### Calculated work function and density of states near the Fermi level of films with (0001) faces

To get a feel for how such data can be read, we start from a table of 17 films with (0001) faces. Their work function and density of states near the Fermi level were calculated with PBE in GPAW.

```
crystal          crystal structure                     film  work function (eV)  DOS within 0.2 eV of the Fermi level (states/eV per atom)
Ag(0001)                       hcp                    9.6 Å                4.46                                                       0.31
Pt2Ru3(0001)                     –  11 Å, Pt at the surface                5.38                                                       0.86
GeSn(0001)                   P-6m2          7.2 Å, H-capped                4.54                                                       0.02
Cs(0001)                         –   8 Å, Cs at the surface                2.09                                                       1.25
Mn3Ge(0001)               P6_3/mmc                    6.3 Å                4.52                                                       1.14
Pt2Rh(0001)              CdI2 type                   20.4 Å                5.53                                                       1.95
Mg7Au3Hg2(0001)                  –  13 Å, Hg at the surface                4.18                                                       0.43
WSiAs(0001)                      –   9 Å, As at the surface                4.17                                                       0.63
Pd(0001)                       hcp                   13.9 Å                5.28                                                       2.39
Ir(0001)                       hcp                   11.1 Å                5.56                                                       1.14
Ti3Sn(0001)               P6_3/mmc                    4.8 Å                4.23                                                       2.05
WPb2(0001)                  P6_222                    7.6 Å                4.19                                                       1.34
Nb2Mn(0001)                      –  11 Å, Nb at the surface                3.43                                                       1.02
Nb2MoSi6(0001)                   –  13 Å, Mo at the surface                4.43                                                       0.53
FeCo2(0001)              CdI2 type                   18.5 Å                4.99                                                       1.19
K(0001)                        hcp                    7.8 Å                2.46                                                       0.77
Ag2Rh(0001)                      –  14 Å, Rh at the surface                5.29                                                       1.04
```

Of all the crystals listed, Ir(0001) has the largest work function (5.56 eV) and Cs(0001) the smallest (2.09 eV). The work function and the density of states near the Fermi level do not seem to follow each other in any clear way for the crystals listed. Looking only at the work function, we could hardly tell Pd(0001) (5.28 eV) from Ag2Rh(0001) (5.29 eV). Their density of states near the Fermi level, on the other hand, is clearly different, with 2.39 states/eV per atom and 1.04 states/eV per atom.